For 10 point defects in crystals that contain aluminium, the table gives the density of states near the Fermi level and distance to the site's neighbours as calculated with PBEsol in VASP 6.6.1.

| crystal | crystal structure | defect | DOS within 0.4 eV of the Fermi level (states/eV per atom) | mean distance to neighbours (Å) |
|---|---|---|---|---|
| AlCu | P-1 | 10% Ag | 0.217 | 2.611 |
| AlMoB | Cmcm | 25% Ga | 0.229 | 2.332 |
| Al5CuWMo | P4/mmm | Ti-doped, cell of 32 atoms | 0.306 | 2.700 |
| ZrAl6W | C2/m | 2.78% Sn, +1% biaxial strain in the (001) plane | 0.315 | 2.911 |
| ZrHf3Al2N2 | P3m1 | 12.5% Ga | 0.341 | 3.045 |
| Al2RhRu | P4/mmm | 25% Mn | 0.365 | 2.604 |
| Al5Ni2 | I4/mmm | 20% Zn | 0.377 | 2.521 |
| Al4NiCu | P3m1 | Hg-doped, cell of 24 atoms | 0.378 | 2.695 |
| Al3CoNiCu | Amm2 | Pt-doped, cell of 24 atoms | 0.417 | 2.573 |
| TaAlCo2 | P4/mmm | 12.5% Cu | 0.691 | 2.673 |

Of all entries, ZrHf3Al2N2 with 12.5% Ga shows the largest distance to the site's neighbours (3.045 Å), while AlMoB with 25% Ga shows the smallest distance to the site's neighbours (2.332 Å). Across the table, the density of states near the Fermi level and the distance to the site's neighbours vary without a clear pattern between them.